Calculated volume per atom, density and band gap of crystals that contain aluminium

Here we look at 12 crystals that contain aluminium. Their volume per atom, density and band gap, as listed below, are results of calculations with PBEsol+D3, performed in GPAW 26.7.0.

```
crystal     structure  volume per atom (Å³)  density (g/cm³)  band gap (eV)
AlB3Sb4          Amm2                 20.26            5.599           0.00
AlO            I4/mmm                 12.82            2.785           2.62
CaAl2Si2        P-3m1                 20.33            2.454           0.00
AlIn3O6            R3                 11.42            6.798           1.83
GaAlP2         Pmn2_1                 20.28            3.247           1.45
Al2TeSe          P3m1                 26.87            4.025           0.80
AlAs        rock salt                 17.82            4.747           0.00
Al2Ga2AsN3       P3m1                 13.20            4.881           0.00
AlGa3P4          P3m1                 20.31            3.679           1.35
AlGa2As2P        Imm2                 21.80            4.408           1.31
AlBiS3            R3c                 20.59            5.358           1.23
AlP         rock salt                 15.76            3.053           0.00
```

If we compare volume per atom and band gap, no consistent pattern emerges in this set.